This table reports calculated maximum gap near the Fermi level, maximum atomic spin moment and substitution energy for 6 point defects in crystals that contain hafnium. All values come from PBEsol calculations performed in VASP.

```
crystal,crystal structure,defect,max. gap near the Fermi level (eV),max. spin moment of an atom (μB),substitution energy (eV)
ZrHfO4,Pc,"La-doped, cell of 24 atoms",3.88,0.2,3.470
HfO2,P4_2/nmc,"La-doped, +0.5% biaxial strain in the (001) plane, cell of 24 atoms",4.63,0.1,3.293
HfTi3O8,C222,"V-doped, cell of 36 atoms",2.10,0.9,2.644
HfSiO4,P2_1,"Al-doped, cell of 24 atoms",4.63,0.1,2.567
Hf2SiSnO8,I-4m2,"Sb-doped, cell of 48 atoms",2.29,0.2,1.837
ZrHfGe2O8,I-4,"Al-doped, cell of 24 atoms",3.99,0.1,-1.155
```

For most pairs of crystals in the table, the one with the larger maximum atomic spin moment has the smaller maximum gap near the Fermi level.

Defect energies are given for neutral defects, taking the pure elements as the source and sink of exchanged atoms.